# Crystals of space group R3 that contain oxygen: maximum atomic spin moment and band gap

Here we look at 7 crystals of space group R3 that contain oxygen. Their maximum atomic spin moment and band gap were calculated in VASP with r2SCAN, and the table below shows the results.

| crystal | max. spin moment of an atom (μB) | band gap (eV) |
|---|---|---|
| TiRu2BiO6 | 0.5 | 0.000 |
| LaSc2TiO6 | 0.8 | 0.000 |
| TiV2RuO6 | 1.9 | 0.200 |
| LaFe2BiO6 | 4.2 | 0.395 |
| HfTiNi2O6 | 1.7 | 2.357 |
| Ti2FeNiO6 | 3.7 | 0.234 |
| Hf2ZnCuO6 | 0.7 | 0.000 |

There is a general tendency in the table for the maximum atomic spin moment to increase as the band gap increases. Contrary to this tendency, HfTiNi2O6 has a larger band gap than Ti2FeNiO6 (2.357 eV against 0.234 eV), while its maximum atomic spin moment is smaller (1.7 μB against 3.7 μB).